The effective electron mass, mean nearest-neighbour distance and Poisson's ratio of 9 crystals of four elements were computed with PBE+D3(BJ). VASP 6.6.1 was used for all runs, and the table shows the results.

| crystal | electron mass (mₑ) | mean nearest-neighbour distance (Å) | Poisson's ratio |
|---|---|---|---|
| AlInAg2Cl8 (P-1) | 0.6 | 2.438 | 0.308 |
| SiGeCO2 (C222_1) | 0.5 | 1.739 | 0.178 |
| MgZnH4O4 (C2/m) | 0.4 | 1.199 | 0.229 |
| Ga4TeSe2S (P3m1) | 0.1 | 2.467 | 0.234 |
| Bi2Te2ICl (P3m1) | 0.2 | 3.053 | 0.268 |
| MgZnH4O4 (P2/m) | 0.4 | 1.200 | 0.233 |
| BiSbTeSe2 (R3m) | 0.1 | 2.907 | 0.243 |
| GaIn3Se3S (P3m1) | 0.1 | 2.586 | 0.255 |
| GaInSeS (R3m) | 0.1 | 2.510 | 0.249 |

At the top of the range in Poisson's ratio is AlInAg2Cl8, with 0.308. At the bottom is SiGeCO2, with 0.178. The Poisson's ratio and the mean nearest-neighbour distance tend to rise together. A higher Poisson's ratio usually comes with a larger mean nearest-neighbour distance. AlInAg2Cl8 and BiSbTeSe2 break the tendency. With 0.308, AlInAg2Cl8 has a higher Poisson's ratio than BiSbTeSe2, which has 0.243. Yet the mean nearest-neighbour distance of AlInAg2Cl8, 2.438 Å, is smaller than that of BiSbTeSe2, 2.907 Å.